Degree of spin polarisation near the Fermi level and net spin moment per atom for a set of crystals that contain cobalt

This table collects degree of spin polarisation near the Fermi level and net spin moment per atom for 12 crystals that contain cobalt, each calculated with WC in Quantum ESPRESSO 7.5.

| crystal | structure | degree of spin polarisation (%) | net moment per atom (μB) |
|---|---|---|---|
| MnCoRuSi | F-43m | 97 | 1.00 |
| CoPt | CsCl type | 87 | 1.16 |
| CoNi2 | CdI2 type | 73 | 1.00 |
| AlCoAgIr | F-43m | 71 | 0.31 |
| Co2CuAg | P-6m2 | 71 | 0.86 |
| AlCoCuIr | F-43m | 66 | 0.27 |
| CoPt | R-3m | 65 | 1.07 |
| AlCo2Cu | P-6m2 | 56 | 0.57 |
| ZrCo2Sn | Heusler | 55 | 0.50 |
| Al3Co4Ge | Pmmm | 47 | 0.17 |
| CoMoSi | half-Heusler | 30 | 0.17 |
| HfCoSi | half-Heusler | 9 | 0.11 |

Crystals with a larger net spin moment per atom mostly have a higher degree of spin polarisation near the Fermi level as well. Compare CoPt (R-3m) with AlCoAgIr. CoPt (R-3m) has the larger net spin moment per atom, 1.07 μB against 0.31 μB, and still its degree of spin polarisation near the Fermi level of 65 % is lower than the 71 % of AlCoAgIr. Of all entries, MnCoRuSi has the highest degree of spin polarisation near the Fermi level (97 %) and HfCoSi the lowest (9 %).